The following values are calculated, not measured: density of states near the Fermi level and surface energy for 9 films with (001) faces, obtained with PBEsol in Quantum ESPRESSO.

```
crystal      crystal structure    film  DOS within 0.2 eV of the Fermi level (states/eV per atom)  surface energy (J/m²)
TiGe2(001)                Fddd   6.5 Å                                                       1.05                   1.78
VNi2(001)                 Immm  11.3 Å                                                       1.19                   3.11
Al4Ni3(001)               C2/m  13.5 Å                                                       0.54                   1.64
AgF(001)             rock salt   7.3 Å                                                       0.27                   0.31
Mo(001)                    bcc   7.8 Å                                                       1.38                   3.69
TaW2(001)                 Fmmm  20.2 Å                                                       0.55                   3.51
MnAl12(001)               Im-3   7.4 Å                                                       0.42                   1.29
AgAu4(001)                C2/m  18.4 Å                                                       0.30                   1.22
HfCuGe(001)             I4/mmm   6.7 Å                                                       0.36                   1.91
```

Of the crystals listed, Mo(001) has the highest density of states near the Fermi level, at 1.38 states/eV per atom, while AgF(001) has the lowest, at 0.27 states/eV per atom. Crystals with a higher surface energy tend to have a higher density of states near the Fermi level as well, although the trend is not strict. This does not hold for HfCuGe(001) and Al4Ni3(001). Although the surface energy of HfCuGe(001) is higher (1.91 J/m² compared with 1.64 J/m²), its density of states near the Fermi level is lower (0.36 states/eV per atom compared with 0.54 states/eV per atom).